**Single layers and their calculated work function and density of states near the Fermi level**

We have now completed LDA calculations in VASP 6.6.1 for 7 single layers, and the table below gives the resulting work function and density of states near the Fermi level for each of them. The structures used here were relaxed beforehand with PBEsol.

\begin{tabular}{lrr}
\hline
crystal & work function (eV) & DOS within 0.2 eV of the Fermi level (states/eV per atom) \\
\hline
PtMoS4 & 5.67 & 0.5 \\
TiTeSe & 5.44 & 0.5 \\
TaSnS4 & 5.71 & 0.4 \\
MoSnS4 & 5.90 & 0.4 \\
Ti3Se4S2 & 5.64 & 0.3 \\
ZrSnSe4 & 6.04 & 0.2 \\
TiSnS4 & 6.45 & 0.2 \\
\hline
\end{tabular}

In most cases, the crystals whose density of states near the Fermi level is higher are those whose work function is smaller. This tendency does not hold everywhere. TaSnS4 has a higher density of states near the Fermi level than Ti3Se4S2 (0.4 states/eV per atom against 0.3 states/eV per atom), yet its work function of 5.71 eV is larger than the 5.64 eV of Ti3Se4S2. Taking the mean work function separately, we obtain 6.03 eV for the 4 crystals that contain tin and 5.58 eV for all others.